What follows is a table of entropy at 298 K and heat capacity at 300 K for 8 crystals that contain palladium, computed with UPET at the PET-OMAD-S level. The mean atomic mass is included for reference and comes from the formula, not from the calculations.

```
crystal,mean atomic mass (u),entropy at 298 K (J/(K·mol of atoms)),isobaric heat capacity at 300 K (J/(K·mol of atoms))
MgPdF6 (R-3),30.59,22,21
PdO (P4_2/mmc),61.21,21,19
HfPdSn (half-Heusler),134.54,38,24
LiPd (CsCl type),56.68,28,22
CuPd (CsCl type),84.98,35,24
CaPd2P2 (Fmmm),62.97,31,24
PdRh (P4/mmm),104.66,33,24
PdTe (NiAs type),117.01,44,25
```

Among the crystals listed, the highest heat capacity at 300 K belongs to PdTe (25 J/(K·mol of atoms)) and the lowest heat capacity at 300 K to PdO (19 J/(K·mol of atoms)). In general, the heat capacity at 300 K follows the entropy at 298 K: where the entropy at 298 K is higher, the heat capacity at 300 K is usually higher too.